Below are the calculated maximum atomic spin moment and gap between filled and empty levels of 7 point defects in crystals that contain manganese. All values were obtained with PBE in CP2K. The calculations used structures previously relaxed with PBEsol.

```
crystal     crystal structure                                       defect  max. spin moment of an atom (μB)  gap between filled and empty levels (eV)
Li2MgMn3O8               R-3m                 Li vacancy, cell of 27 atoms                             2.834                                     0.000
ZrMnF6                  Fm-3m                   In-doped, cell of 32 atoms                             4.872                                     0.000
Mn3Zn2O8               P6_3mc                   Al-doped, cell of 26 atoms                             2.767                                     0.000
MnGeP2Se6                   –          Se vacancy, sheet, cell of 29 atoms                             4.621                                     0.437
Sr2MnO4                I4/mmm             O interstitial, cell of 29 atoms                             2.613                                     0.499
Lu2MnS4                spinel             C interstitial, cell of 29 atoms                             4.667                                     0.610
MnCd4Te5                  I-4  Te vacancy (next to 4 Cd), cell of 29 atoms                             4.648                                     0.884
```

Within this set, the maximum atomic spin moment does not follow the gap between filled and empty levels in any clear way. Averaged over the 3 crystals that contain oxygen, the gap between filled and empty levels is 0.166 eV, against 0.483 eV for the rest.